This table contains shear modulus and elastic constant C12 of 20 crystals of space group R3m that contain sulfur, computed at the PET-OMat-S+D3(BJ) level with UPET 0.3.1.

```
crystal	shear modulus (GPa)	C12 (GPa)
Zn3BeSeS3	37	51.48
Zn3CdSeS3	27	51.28
Zn3HgSeS3	26	50.75
Zn2HgS3	26	50.32
Zn3Cd2SeS4	23	49.87
Zn7Se2S5	32	49.53
MoTeS	35	46.32
ZnCd3SeS3	19	45.60
Cd3HgSe3S	14	42.20
Zn5Te3S2	24	37.21
Cd4Te2SeS	13	34.79
BiSbSeS2	18	28.08
Bi2Sb2Se3S3	17	25.87
SbAsTe2S	21	24.72
BiSbSe2S	17	23.89
Ga4TeSe2S	19	22.63
YBiSe2S	17	22.20
In8TeSe6S	15	21.59
InS	18	19.04
Sb2Te2S	14	-1.20
```

The elastic constant C12 is highest for Zn3BeSeS3 and lowest for Sb2Te2S, with values of 51.48 GPa and −1.20 GPa respectively. Crystals with a higher elastic constant C12 mostly have a higher shear modulus as well. Not all crystals follow this pattern. For Cd4Te2SeS, the elastic constant C12 is 34.79 GPa and thus higher than the 19.04 GPa of InS, while the shear modulus of Cd4Te2SeS (13 GPa) is lower than that of InS (18 GPa).